## Films with (11-20) faces that contain sulfur: ionisation energy and minimum direct gap

Calculated values, PBE+D3(BJ) in GPAW: ionisation energy and minimum direct gap for 10 films with (11-20) faces that contain sulfur, one row per crystal. Geometries: relaxed earlier with PBEsol, then kept fixed for these calculations.

| crystal | crystal structure | film | ionisation energy (eV) | minimum direct gap (eV) |
|---|---|---|---|---|
| CdZnS2(11-20) | P3m1 | 7.9 Å | 6.12 | 2.203 |
| LuCuS2(11-20) | P3m1 | 7.6 Å | 4.67 | 1.828 |
| MgCdTeS(11-20) | P3m1 | 8.6 Å | 5.83 | 1.952 |
| MgZn2CdS4(11-20) | P3m1 | 7.8 Å | 6.18 | 2.511 |
| NaBiS2(11-20) | R-3m | 6.0 Å | 4.49 | 0.519 |
| ZnCdSeS(11-20) | R3m | 10.0 Å | 5.70 | 1.664 |
| MgHg2SeS2(11-20) | P3m1 | 8.4 Å | 5.74 | 1.310 |
| Mg3ZnS4(11-20) | P-6m2 | 10.6 Å | 5.76 | 2.195 |
| Cd2SeS(11-20) | P3m1 | 8.4 Å | 6.00 | 1.811 |
| BeCdSeS(11-20) | R3m | 5.8 Å | 5.98 | 2.361 |

On the whole the ionisation energy goes up with the minimum direct gap, with some exceptions. One exception is Mg3ZnS4(11-20): its minimum direct gap is larger than that of Cd2SeS(11-20) (2.195 eV against 1.811 eV), yet its ionisation energy is lower (5.76 eV against 6.00 eV).

There is one more case of this kind. Although the minimum direct gap of LuCuS2(11-20) (1.828 eV) is larger than that of MgHg2SeS2(11-20) (1.310 eV), the ionisation energy of LuCuS2(11-20) is lower, 4.67 eV compared with 5.74 eV for MgHg2SeS2(11-20). Similar minimum direct gap, different ionisation energy: LuCuS2(11-20) has 1.828 eV and 4.67 eV, Cd2SeS(11-20) has 1.811 eV and 6.00 eV.